### Films with (100) faces that contain bromine, calculated band gap and electron affinity

The table lists the band gap and electron affinity of 6 films with (100) faces that contain bromine, calculated with HSE06@PBE in GPAW 26.7.0. The geometries used here come from a relaxation with r2SCAN.

```
crystal	crystal structure	film	band gap (eV)	electron affinity (eV)
SrHBr(100)	P4/nmm	8.4 Å	4.8	1.296
K5Br2Cl3(100)	C2/m	13.3 Å	5.1	2.233
PbHBrO(100)	Pnma	7.3 Å	3.9	3.366
CdBiS2Br(100)	C2/m	6.6 Å	1.8	3.902
CsAuBr3(100)	I4/mmm	3.8 Å	1.6	4.825
Rb2SiI5Br(100)	I4mm	15.8 Å	1.2	5.096
```

Of all entries, K5Br2Cl3(100) has the largest band gap and Rb2SiI5Br(100) the smallest: 5.1 eV and 1.2 eV. Electron affinity and band gap mostly run opposite: a larger electron affinity usually means a smaller band gap. Counterexample: K5Br2Cl3(100) and SrHBr(100). Electron affinity: 2.233 eV and 1.296 eV. Band gap: 5.1 eV and 4.8 eV. So K5Br2Cl3(100) has the larger electron affinity and yet the larger band gap.